The table lists the density, elastic constant C11 and mean nearest-neighbour distance of 19 crystals that contain titanium, all calculated with PET-OMat-S in UPET.

```
crystal	density (g/cm³)	C11 (GPa)	mean nearest-neighbour distance (Å)
TiAl2 (fluorite)	2.8	86.9	2.69
Ti2AlRu (P4/mmm)	6.0	177.3	2.69
TiCo2Hg (Heusler)	10.9	187.0	2.63
Ti3NiRh2 (P-3m1)	7.8	215.0	2.64
TiAlCoRh (P4mm)	7.3	239.2	2.57
TiNi9Mo2 (R3m)	9.0	335.7	2.51
Hf4TiWSi2O16 (P-4m2)	7.3	179.4	1.82
TiTaAlMo (F-43m)	8.9	190.4	2.78
SrTiO3 (cubic perovskite)	5.0	311.6	2.13
TiTa2CN2 (P-3m1)	11.8	453.8	2.18
TiNbV2N4 (P3m1)	5.5	322.9	2.01
TiCu4W (F-43m)	10.1	249.2	2.55
Hf2Ti2C3N (R-3m)	9.3	462.8	2.22
HfTi2CN2 (P3m1)	8.2	465.4	2.17
TiAl5Ir (P4/mmm)	5.4	218.3	2.60
TiPbN2 (R-3m)	8.8	286.4	2.27
TiInN2 (P4/mmm)	6.9	366.1	2.23
Ti3Co3SiGe2 (P-6)	6.7	260.6	2.42
Ti3NbMo4 (P4/mmm)	8.0	186.1	2.75
```

The mean nearest-neighbour distance and the elastic constant C11 mostly move in opposite directions in this table. TiNi9Mo2 and Hf4TiWSi2O16 break the tendency. The mean nearest-neighbour distance is larger for TiNi9Mo2 (2.51 Å, against 1.82 Å), while the elastic constant C11 is higher for TiNi9Mo2 (335.7 GPa, against 179.4 GPa). HfTi2CN2 has the highest elastic constant C11 in the table, 465.4 GPa, and TiAl2 has the lowest elastic constant C11, 86.9 GPa. On average, the elastic constant C11 is 460.7 GPa for the 3 crystals that contain carbon and 238.3 GPa for the others. Such calculations say nothing about whether each crystal can be made. Some of the crystals listed exist only on paper.